The table gives calculated values of the bulk moduli for 8 crystals of space group P2/m. The calculations were done in MACE with MACE-MPA-0+D3(BJ). Unlike the other columns, the mean atomic mass was not calculated in the runs but simply worked out from the formula.

| crystal | bulk modulus (GPa) | mean atomic mass (u) |
|---|---|---|
| Si3GeO8 | 275.2 | 24 |
| ZrSi3O8 | 271.0 | 25 |
| ZrPtS4 | 50.7 | 69 |
| HfPtS4 | 49.6 | 84 |
| TiPtS4 | 39.5 | 62 |
| BiSbTe3 | 38.1 | 143 |
| BiSbTe2Se | 34.1 | 133 |
| InCuI2Br2 | 17.1 | 99 |

Among these crystals, the bulk modulus is highest for Si3GeO8 (275.2 GPa) and lowest for InCuI2Br2 (17.1 GPa). Crystals with a higher mean atomic mass mostly have a lower bulk modulus, although this is a tendency and not a strict rule. BiSbTe3 and InCuI2Br2 go against this tendency. BiSbTe3 has the higher mean atomic mass of the two (143 u against 99 u), but its bulk modulus (38.1 GPa) is higher than that of InCuI2Br2 (17.1 GPa).